## Point defects in crystals that contain selenium: change in volume per atom, maximum gap near the Fermi level and substitution energy

The rows hold 10 point defects in crystals that contain selenium. Their change in volume per atom, maximum gap near the Fermi level and substitution energy are calculated values, obtained with LDA in CP2K 2026.2.

| crystal | crystal structure | defect | change in volume (%) | max. gap near the Fermi level (eV) | substitution energy (eV) |
|---|---|---|---|---|---|
| GaSe | R3m | Hg-doped, cell of 28 atoms | -0.21 | 0.38 | 1.2 |
| Sn2SeO3 | R-3m | As-doped, cell of 24 atoms | 0.90 | 0.94 | 2.1 |
| Cd3Te2Se | P3m1 | As-doped, cell of 36 atoms | -0.36 | 0.22 | 1.7 |
| Ge3TeSeS | P3m1 | Al-doped, cell of 24 atoms | -1.32 | 0.25 | -0.5 |
| BiSeI | Pnma | Te-doped, cell of 24 atoms | -0.68 | 0.82 | 2.0 |
| GaIn3Se2S2 | P3m1 | Te-doped, cell of 32 atoms | 1.71 | 0.36 | 0.6 |
| AlCuSe2 | I-42d | Si-doped, cell of 32 atoms | 0.55 | 0.58 | 2.5 |
| Al2CdSe4 | I-4 | Mg-doped, cell of 35 atoms | 0.09 | 1.99 | 1.1 |
| Sb2Te2Se | P-1 | Br-doped, cell of 30 atoms | 1.08 | 0.24 | -0.3 |
| MoSeS | Pm | Sb-doped, cell of 24 atoms | 0.59 | 0.36 | 2.0 |

No crystal in the table exceeds Te-doped GaIn3Se2S2 in change in volume per atom, at 1.71 %. None falls below Al-doped Ge3TeSeS, at -1.32 %. In this table the substitution energy neither rises nor falls with the change in volume per atom in any clear way. The defects are neutral. Their energies are for atoms exchanged with the pure elements.